Films with (001) faces: computed ionisation energy, electron affinity and band gap

We calculated ionisation energy, electron affinity and band gap for 9 films with (001) faces with WC in SIESTA 5.4.2, and the results are collected in the table below. The geometries were taken as relaxed with PBE, a different method from the one used for these results.

```
crystal          crystal structure    film  ionisation energy (eV)  electron affinity (eV)  band gap (eV)
YN(001)                  rock salt   7.4 Å                     2.9                   2.666          0.250
SrCuO2(001)                   Cmcm   8.0 Å                     3.7                   3.139          0.529
Mg2ZnO3(001)                  Immm   9.1 Å                     4.2                   2.749          1.460
In2WO6(001)               P4_2/mnm  14.5 Å                     4.6                   3.534          1.103
K2Au2GeSe4(001)               Fddd  11.8 Å                     4.7                   3.244          1.498
Na4SnS4(001)               P-42_1c   3.5 Å                     5.4                   3.246          2.198
CrO2(001)                 P4_2/mnm   4.4 Å                     6.4                   5.836          0.591
TiO2(001)                   P2_1/c   5.0 Å                     7.4                   4.569          2.782
ZnSnO3(001)                   C2/m  15.3 Å                     7.6                   6.018          1.561
```

For band gap, the range runs from 0.250 eV for YN(001) up to 2.782 eV for TiO2(001). Sorting by band gap mostly sorts by ionisation energy as well: crystals with a larger band gap generally show a higher ionisation energy. The trend breaks for Mg2ZnO3(001) and CrO2(001). With 1.460 eV against 0.591 eV, the band gap of Mg2ZnO3(001) is larger, while its ionisation energy of 4.2 eV is lower than the 6.4 eV of CrO2(001).